Computed Fermi velocity and density of states near the Fermi level of crystals of space group P3m1

The table below lists the Fermi velocity and density of states near the Fermi level of 11 crystals of space group P3m1, calculated with PBE in FLEUR MaX-R8.1. The geometries are taken from an earlier relaxation carried out with PBE+D3(BJ).

```
crystal	mean Fermi velocity (×10⁵ m/s)	DOS within 0.2 eV of the Fermi level (states/eV per atom)
NbBiI	2.799	1.05
NbPI	3.009	0.99
NbSbI	3.399	0.87
NbAsI	3.603	0.78
InAuS2	3.665	0.18
TaBiI	3.996	0.72
TaAsI	4.111	0.68
HfTeSe	4.222	0.22
AuBiS2	4.942	0.26
PtTeSe	5.386	0.34
GaSbAs2	5.581	0.16
```

As a rule, though with exceptions, a crystal whose Fermi velocity is higher has a lower density of states near the Fermi level. Not every pair follows it, however. For PtTeSe the Fermi velocity is 5.386 ×10⁵ m/s and for InAuS2 it is 3.665 ×10⁵ m/s, so PtTeSe has the higher Fermi velocity, but its density of states near the Fermi level of 0.34 states/eV per atom is higher than the 0.18 states/eV per atom found for InAuS2. The highest Fermi velocity in the set belongs to GaSbAs2 (5.581 ×10⁵ m/s), and the lowest belongs to NbBiI (2.799 ×10⁵ m/s).